Below are distance to the site's neighbours and maximum gap near the Fermi level of 9 point defects in crystals that contain tantalum, calculated with PBEsol using VASP.

```
crystal    crystal structure                                                            defect  mean distance to neighbours (Å)  max. gap near the Fermi level (eV)
LuTaO4                  C2/c                                         W-doped, cell of 24 atoms                             1.90                               2.985
Li2TaNbO6                 R3                                        Mo-doped, cell of 40 atoms                             1.96                               2.510
YTaO4                   C2/c                                        Mo-doped, cell of 24 atoms                             1.88                               2.500
LiTaO3                   R3c                                        Pb-doped, cell of 40 atoms                             2.51                               2.379
TaAlO4                  Cmmm                                        Hf-doped, cell of 24 atoms                             2.05                               2.215
ScTaO4                  Cmmm  N-doped, −3% biaxial strain in the (100) plane, cell of 24 atoms                             2.01                               1.924
KNaTaNbO6               Pmmm                                        Sn-doped, cell of 40 atoms                             2.05                               1.865
Ba2TaBiO6                R-3                                        Pb-doped, cell of 40 atoms                             2.32                               1.435
Y2TaNbO8                  C2                                                           6.25% P                             2.40                               1.317
```

The largest distance to the site's neighbours belongs to Pb-doped LiTaO3 (2.51 Å) and the smallest to Mo-doped YTaO4 (1.88 Å). A larger maximum gap near the Fermi level usually goes with a smaller distance to the site's neighbours. Pb-doped LiTaO3 and Sn-doped KNaTaNbO6 go against this: Pb-doped LiTaO3 has the larger maximum gap near the Fermi level (2.379 eV vs 1.865 eV), yet its distance to the site's neighbours is larger (2.51 Å vs 2.05 Å).